Calculated Poisson's ratio and lattice parameter c of crystals of space group I4mm that contain chlorine

Calculations with PBEsol, performed in VASP, provide the Poisson's ratio and lattice parameter c of the 8 crystals of space group I4mm that contain chlorine shown below.

```
crystal,Poisson's ratio,c (Å)
Sr4H4BrCl3,0.256,13.90
Cs2SnBr5Cl,0.264,10.78
Cs2TeICl5,0.264,10.43
Cs2TeBr5Cl,0.264,10.83
Cs2SnBrCl5,0.265,10.32
Cs2InAgBrCl5,0.332,10.60
Sr4H4Br3Cl,0.255,14.22
Cs2TeBrCl5,0.262,10.44
```

The highest Poisson's ratio belongs to Cs2InAgBrCl5 (0.332), the lowest to Sr4H4Br3Cl (0.255). In most cases, a crystal with a higher Poisson's ratio than another has the smaller lattice parameter c of the two. The tendency does not hold for Cs2SnBr5Cl and Cs2TeBrCl5: Cs2SnBr5Cl has the higher Poisson's ratio of the two, 0.264 against 0.262, but its lattice parameter c, 10.78 Å, is larger than that of Cs2TeBrCl5, 10.44 Å.